Calculations with PBEsol in the unnamed code provided the formation energy, density and volume per atom for the 7 crystals of four elements in the following table. Unlike the other columns, the mean atomic mass follows from the formula alone and was not calculated.

| crystal | formation energy (eV/atom) | density (g/cm³) | volume per atom (Å³) | mean atomic mass (u) |
|---|---|---|---|---|
| SiGe5Sn2Pb2 (C2) | 0.14 | 6.194 | 27.961 | 104 |
| Zn2Ge2Sb3P (C2) | −0.01 | 5.429 | 25.702 | 84 |
| MgCd2SnO4 (P3m1) | −1.34 | 5.708 | 15.704 | 54 |
| CoNiCu4Ag2 (P4/mmm) | 0.22 | 9.784 | 12.465 | 73 |
| Ba2TiFeO6 (P4/mmm) | −2.62 | 6.504 | 12.111 | 47 |
| Co2W2SeC (Pmn2_1) | 0.27 | 13.491 | 11.827 | 96 |
| HfAlCN (P3m1) | −0.44 | 8.723 | 11.017 | 58 |

Crystals with a higher formation energy mostly have a higher mean atomic mass as well. One case against the tendency: CoNiCu4Ag2, with a higher formation energy than SiGe5Sn2Pb2 (0.22 eV/atom against 0.14 eV/atom), has a mean atomic mass of 73 u, which is lower than the 104 u of SiGe5Sn2Pb2. At 0.27 eV/atom, the formation energy of Co2W2SeC is the highest in the table, while Ba2TiFeO6 has the lowest, −2.62 eV/atom. Calculations of this kind do not show whether all of these crystals can be made. Some of them exist only on paper.